The table below lists the minimum direct gaps of 11 crystals of space group I-4 that contain oxygen, calculated with LDA in GPAW 26.7.0. All geometries come from an earlier relaxation with PBE. The column for mean atomic mass follows from each formula and is not an output of the calculations.

```
crystal     minimum direct gap (eV)  mean atomic mass (u)
SiCO4                          7.00                 17.35
LiSiBO4                        6.76                 15.69
LiGeBO4                        4.80                 22.05
SiGeO4                         4.53                 27.45
TiSiO4                         4.19                 23.32
LiLaZrHfO6                     3.69                 51.16
LuTaSi2O8                      3.38                 45.01
SnSiO4                         3.24                 35.13
LiZrHfBiO6                     2.20                 58.16
LiPbBO4                        1.59                 41.28
InAgW2O8                       0.73                 59.86
```

Mean atomic mass and minimum direct gap tend to move in opposite directions here, with some exceptions. Against the tendency, LiLaZrHfO6 shows a higher mean atomic mass than SnSiO4 (51.16 u vs. 35.13 u), while its minimum direct gap is larger (3.69 eV vs. 3.24 eV).